**Comparing minimum optical phonon frequency, Drude plasma energy and elastic constant C12 across crystals that contain zinc**

The following table covers 6 crystals that contain zinc. It shows their calculated minimum optical phonon frequency, Drude plasma energy and elastic constant C12, obtained with PBEsol in the unnamed code.

```
crystal    structure  min. optical phonon at Γ (cm⁻¹)  Drude plasma energy (eV)  C12 (GPa)
ZnIn2       fluorite                           102.78                       8.6         39
Zn2CuPd       P4/mmm                           134.15                       7.9        149
CaZn3Ga         I4mm                            69.28                       6.7         37
Na2Zn         I4/mcm                            57.53                       5.3         13
NaZnGe        P4/nmm                            86.61                       5.0         22
HfZn2    cubic Laves                            99.04                       3.9         83
```

Of all the crystals here, Zn2CuPd has the highest minimum optical phonon frequency, with 134.15 cm⁻¹. The lowest minimum optical phonon frequency is found for Na2Zn, with 57.53 cm⁻¹. Compare the columns for minimum optical phonon frequency and elastic constant C12. Where the minimum optical phonon frequency is higher, the elastic constant C12 is mostly higher too. Not every pair fits. Compare ZnIn2 (minimum optical phonon frequency 102.78 cm⁻¹, elastic constant C12 39 GPa) with HfZn2 (minimum optical phonon frequency 99.04 cm⁻¹, elastic constant C12 83 GPa). The minimum optical phonon frequency is higher for ZnIn2, and yet the elastic constant C12 is lower.